**Results for crystals of the Cu3Au type that contain tin: mean nearest-neighbour distance, formation energy and density**

This table contains calculated values of mean nearest-neighbour distance, formation energy and density for 7 crystals of the Cu3Au type that contain tin. The calculations used PBE and were carried out in CP2K 2026.2.

| crystal | mean nearest-neighbour distance (Å) | formation energy (eV/atom) | density (g/cm³) |
|---|---|---|---|
| Pt3Sn | 2.880 | -0.29 | 17.30 |
| Pd3Sn | 2.876 | -0.43 | 10.81 |
| Ni3Sn | 2.658 | -0.07 | 9.21 |
| Nb3Sn | 2.996 | -0.03 | 8.67 |
| LaSn3 | 3.438 | -0.52 | 7.15 |
| Ti3Sn | 2.956 | -0.24 | 5.96 |
| Mg3Sn | 3.224 | -0.09 | 3.36 |

Density and mean nearest-neighbour distance tend to move in opposite directions in this table. Pt3Sn and Ni3Sn deviate from this tendency. Pt3Sn has the higher density of the two (17.30 g/cm³ against 9.21 g/cm³), yet its mean nearest-neighbour distance is larger than that of Ni3Sn (2.880 Å against 2.658 Å). Series with one element varied down a group: Ni3Sn 2.658 Å, Pd3Sn 2.876 Å, Pt3Sn 2.880 Å. The mean nearest-neighbour distance increases at each step.